Bulk modulus, elastic constant C33, minimum direct gap and shear modulus for a set of crystals that contain zinc

Using PBEsol+D3 as implemented in SIESTA, the bulk modulus, elastic constant C33, minimum direct gap and shear modulus of 14 crystals that contain zinc were calculated. The results are shown below.

```json
[
  {"crystal": "ZnSiN2", "structure": "R3m", "bulk modulus (GPa)": 188.93, "C33 (GPa)": 373.8, "minimum direct gap (eV)": 0.880, "shear modulus (GPa)": 82.6},
  {"crystal": "ZnO", "structure": "P4_2/mnm", "bulk modulus (GPa)": 141.26, "C33 (GPa)": 244.4, "minimum direct gap (eV)": 1.000, "shear modulus (GPa)": 28.4},
  {"crystal": "ZnGeBr6", "structure": "R3", "bulk modulus (GPa)": 22.17, "C33 (GPa)": 32.6, "minimum direct gap (eV)": 1.293, "shear modulus (GPa)": 12.7},
  {"crystal": "Zn4TeS3", "structure": "P3m1", "bulk modulus (GPa)": 77.55, "C33 (GPa)": 143.7, "minimum direct gap (eV)": 0.408, "shear modulus (GPa)": 26.1},
  {"crystal": "ZnIn2SnO6", "structure": "R3", "bulk modulus (GPa)": 161.16, "C33 (GPa)": 205.3, "minimum direct gap (eV)": 1.133, "shear modulus (GPa)": 61.2},
  {"crystal": "Zn2TeSe", "structure": "P3m1", "bulk modulus (GPa)": 57.79, "C33 (GPa)": 108.6, "minimum direct gap (eV)": 0.606, "shear modulus (GPa)": 21.4},
  {"crystal": "MgZnSe2", "structure": "R3m", "bulk modulus (GPa)": 58.61, "C33 (GPa)": 97.7, "minimum direct gap (eV)": 1.806, "shear modulus (GPa)": 17.9},
  {"crystal": "ZnS", "structure": "wurtzite", "bulk modulus (GPa)": 94.23, "C33 (GPa)": 171.0, "minimum direct gap (eV)": 2.612, "shear modulus (GPa)": 30.9},
  {"crystal": "ZnSnSe2", "structure": "R3m", "bulk modulus (GPa)": 39.08, "C33 (GPa)": 63.0, "minimum direct gap (eV)": 0.393, "shear modulus (GPa)": 15.9},
  {"crystal": "Mg2Zn3O5", "structure": "R3m", "bulk modulus (GPa)": 140.62, "C33 (GPa)": 218.9, "minimum direct gap (eV)": 1.467, "shear modulus (GPa)": 36.7},
  {"crystal": "ZnCd3SeS3", "structure": "R3m", "bulk modulus (GPa)": 77.18, "C33 (GPa)": 115.6, "minimum direct gap (eV)": 1.265, "shear modulus (GPa)": 18.2},
  {"crystal": "CdZnS2", "structure": "R3m", "bulk modulus (GPa)": 77.25, "C33 (GPa)": 131.4, "minimum direct gap (eV)": 1.525, "shear modulus (GPa)": 23.4},
  {"crystal": "ZnCdTe2", "structure": "R3m", "bulk modulus (GPa)": 51.91, "C33 (GPa)": 85.4, "minimum direct gap (eV)": 0.903, "shear modulus (GPa)": 17.0},
  {"crystal": "Zn3Te2S", "structure": "I-4m2", "bulk modulus (GPa)": 73.11, "C33 (GPa)": 92.2, "minimum direct gap (eV)": 1.317, "shear modulus (GPa)": 24.1}
]
```

The elastic constant C33 is highest for ZnSiN2 and lowest for ZnGeBr6, with values of 373.8 GPa and 32.6 GPa. As a rule, though with some exceptions, the crystals with the higher elastic constants C33 also have the higher bulk moduli.

Not every pair follows the pattern. For Zn2TeSe and Zn3Te2S, the elastic constants C33 are 108.6 GPa and 92.2 GPa, so Zn2TeSe has the higher elastic constant C33, yet the bulk moduli are 57.79 GPa and 73.11 GPa, and the bulk modulus of Zn2TeSe is the lower one. Averaged over the 3 crystals that contain oxygen, the elastic constant C33 is 222.9 GPa, compared with 128.6 GPa for the rest.